### Computed mean nearest-neighbour distance and maximum zone-centre phonon frequency without LO shift of selected crystals of space group P-62m that contain nitrogen

The table below lists the mean nearest-neighbour distance and maximum zone-centre phonon frequency without LO shift of 7 crystals of space group P-62m that contain nitrogen. All values were calculated with PBE in the unnamed plane-wave code.

```
crystal    mean nearest-neighbour distance (Å)  max. phonon at Γ, no LO shift (cm⁻¹)
TaNb5N6                                 2.2303                                 593.5
ZrHf5N6                                 2.2715                                 631.4
Ta2WN3                                  2.0629                                 649.4
Ta2NbN3                                 2.0992                                 688.4
ZrTa2N3                                 2.1561                                 700.6
Ba2H3Se6N                               1.9295                                2258.6
Ba2H3S6N                                1.7892                                2562.8
```

Of all the crystals listed, ZrHf5N6 has the largest mean nearest-neighbour distance, at 2.2715 Å. The smallest value belongs to Ba2H3S6N, at 1.7892 Å. The mean nearest-neighbour distance and the maximum zone-centre phonon frequency without LO shift tend to move in opposite directions here: a larger mean nearest-neighbour distance usually comes with a lower maximum zone-centre phonon frequency without LO shift. Compare ZrTa2N3 with Ta2WN3. Although ZrTa2N3 has the larger mean nearest-neighbour distance (2.1561 Å versus 2.0629 Å), its maximum zone-centre phonon frequency without LO shift of 700.6 cm⁻¹ is higher than the 649.4 cm⁻¹ of Ta2WN3.